Calculated band gaps for crystals that contain phosphorus

We calculate the band gaps of 8 crystals that contain phosphorus with PBEsol+D3(BJ) in SIESTA and collect the values in the table below. We take the crystal structures from an earlier relaxation with HSE06. We obtain the mean atomic mass from the formula, not from the calculations.

```
crystal,structure,band gap (eV),mean atomic mass (u)
Ba4BiPSe,I4mm,0.2,124
In4AsP3,R3m,0.3,78
Ba4BiPS,I4mm,0.4,117
Ba4BiPO,I4mm,0.8,115
B4SbP3,I-42m,0.9,32
B8SbAsP6,Amm2,1.0,29
B4AsP3,I-42m,1.1,26
Zn4SiSn3P8,C2,1.2,56
```

The band gap ranges from 0.2 eV for Ba4BiPSe to 1.2 eV for Zn4SiSn3P8. Crystals with a larger band gap mostly have a lower mean atomic mass.

Zn4SiSn3P8 breaks the pattern relative to B8SbAsP6. Its band gap is larger (1.2 eV against 1.0 eV), and still its mean atomic mass is higher (56 u against 29 u). Ba4BiPO 0.8 eV, Ba4BiPS 0.4 eV, Ba4BiPSe 0.2 eV: each step moves one element down its group, and each step lowers the band gap.